# Films that contain selenium and their ionisation energy and mean nearest-neighbour distance

Below are 9 films that contain selenium with their ionisation energy and mean nearest-neighbour distance. The values come from calculations with PBEsol, run in ABINIT.

| crystal | crystal structure | film | ionisation energy (eV) | mean nearest-neighbour distance (Å) |
|---|---|---|---|---|
| Zn2SeO(110) | – | 8 Å, O at the surface | 5.46 | 2.0862 |
| ZnSe(110) | – | 10 Å, Se at the surface | 5.65 | 2.4008 |
| Zn5Se3S2(110) | – | 10 Å, S at the surface | 5.75 | 2.3428 |
| Li2Se(111) | antifluorite | 10.3 Å | 4.61 | 2.5450 |
| Mg3Te2Se(110) | – | 12 Å, Se at the surface | 4.63 | 2.7324 |
| Zn2SeS(110) | – | 8 Å, S at the surface | 5.85 | 2.3152 |
| Zn5Se3O2(110) | – | 10 Å, O at the surface | 5.29 | 2.1732 |
| Ti3Se2O4(001) | – | 7 Å, Se at the surface | 6.20 | 2.0345 |
| Zn2TeSe(110) | – | 8 Å, Te at the surface | 5.02 | 2.4325 |

- Crystals with a higher ionisation energy mostly have a smaller mean nearest-neighbour distance.
- Compare ZnSe(110) and Zn5Se3O2(110). ZnSe(110) has a higher ionisation energy, 5.65 eV against 5.29 eV. Yet its mean nearest-neighbour distance is larger, 2.4008 Å against 2.1732 Å.
- Compare also Zn5Se3S2(110) with Zn2SeO(110). Zn5Se3S2(110) has the higher ionisation energy of the two (5.75 eV and 5.46 eV). Even so, the mean nearest-neighbour distance of Zn5Se3S2(110) is larger: 2.3428 Å, against 2.0862 Å for Zn2SeO(110).